Calculated density and volume per atom of crystals of space group F-43m

Each row of the table below is one of 13 crystals of space group F-43m. The columns give the density and volume per atom, which we calculated with PBE in the unnamed plane-wave code.

| crystal | density (g/cm³) | volume per atom (Å³) |
|---|---|---|
| Al5H | 1.92 | 19.56 |
| SbS5 | 2.27 | 34.38 |
| ZnBe3Se4 | 2.89 | 29.32 |
| MoH6 | 3.21 | 7.55 |
| La2AgS4 | 3.80 | 32.08 |
| Be4Se3 | 3.87 | 16.73 |
| ScZr4O | 3.90 | 30.21 |
| Cs2Au | 4.67 | 54.85 |
| BaBe4Ag | 4.83 | 16.12 |
| Al4Pt | 5.33 | 18.88 |
| SnAs2 | 5.83 | 25.50 |
| Zr4ZnPd | 7.09 | 20.96 |
| W4Sn | 13.21 | 21.47 |

The largest volume per atom in the table belonged to Cs2Au, with 54.85 Å³, and the smallest to MoH6, with 7.55 Å³. We also compared the density with the volume per atom, but in this table the two showed no clear relation. Density follows from two numbers: the mean atomic mass and the volume per atom. With the mass in u and the volume in Å³, their ratio times 1.6605 gives the density in g/cm³.

The volumes we obtained with PBE were likely to be a little larger than measured ones, so the densities were likely a little too low.